### Heat capacity at 300 K and maximum zone-centre phonon frequency without LO shift of crystals that contain zirconium

Calculations with PET-OMAD-S in UPET gave the heat capacity at 300 K and maximum zone-centre phonon frequency without LO shift listed here for 11 crystals that contain zirconium.

```
crystal     structure  isobaric heat capacity at 300 K (J/(K·mol of atoms))  max. phonon at Γ, no LO shift (cm⁻¹)
ZrInAu2       Heusler                                                 25.22                                   137
ZrRuSb   half-Heusler                                                 24.30                                   172
ZrOs        CsCl type                                                 23.86                                   177
Zr2Fe          I4/mcm                                                 24.15                                   203
Zr3Sn           Pm-3n                                                 24.65                                   204
ZrHfGe2        P4/mmm                                                 23.81                                   252
ZrPdSi   half-Heusler                                                 23.19                                   272
ZrC         rock salt                                                 19.12                                   399
Zr2HfN3        I4/mmm                                                 19.75                                   520
ZrTi2C3        I4/mmm                                                 18.29                                   675
ZrO2           P2_1/c                                                 19.09                                   725
```

The highest heat capacity at 300 K in the table belongs to ZrInAu2, at 25.22 J/(K·mol of atoms), and the lowest to ZrTi2C3, at 18.29 J/(K·mol of atoms). The maximum zone-centre phonon frequency without LO shift and the heat capacity at 300 K tend to move in opposite directions: a higher maximum zone-centre phonon frequency without LO shift usually goes with a lower heat capacity at 300 K. Zr3Sn and ZrOs go against this tendency. The maximum zone-centre phonon frequency without LO shift of Zr3Sn is higher (204 cm⁻¹ against 177 cm⁻¹), yet its heat capacity at 300 K is higher: 24.65 J/(K·mol of atoms) against 23.86 J/(K·mol of atoms).